## The elastic constant C12, density and mean nearest-neighbour distance of crystals of space group P4/mmm from calculation

We calculated the elastic constant C12, density and mean nearest-neighbour distance of 9 crystals of space group P4/mmm with PET-MAD-S 1.6 in UPET and list the results below.

| crystal | C12 (GPa) | density (g/cm³) | mean nearest-neighbour distance (Å) |
|---|---|---|---|
| RbN3 | 8.2 | 2.7 | 1.66 |
| NaBr2Cl | 8.6 | 2.8 | 2.56 |
| MgAl | 26.7 | 2.3 | 2.96 |
| BaYSe2F | 31.0 | 4.9 | 2.70 |
| GaTlAs2 | 35.3 | 7.6 | 2.76 |
| SiPbB12 | 46.5 | 4.3 | 1.87 |
| Ag2BrF | 48.8 | 6.6 | 2.61 |
| K2ZrWO6 | 90.8 | 5.6 | 2.13 |
| TaNbN2 | 320.9 | 11.7 | 2.20 |

Ordered by density, the crystals fall roughly into the same order of elastic constant C12. One departure from this trend concerns GaTlAs2 and K2ZrWO6. Although the density of GaTlAs2 is higher (7.6 g/cm³ versus 5.6 g/cm³), its elastic constant C12 is lower (35.3 GPa versus 90.8 GPa). The elastic constant C12 ranges from 8.2 GPa for RbN3 to 320.9 GPa for TaNbN2.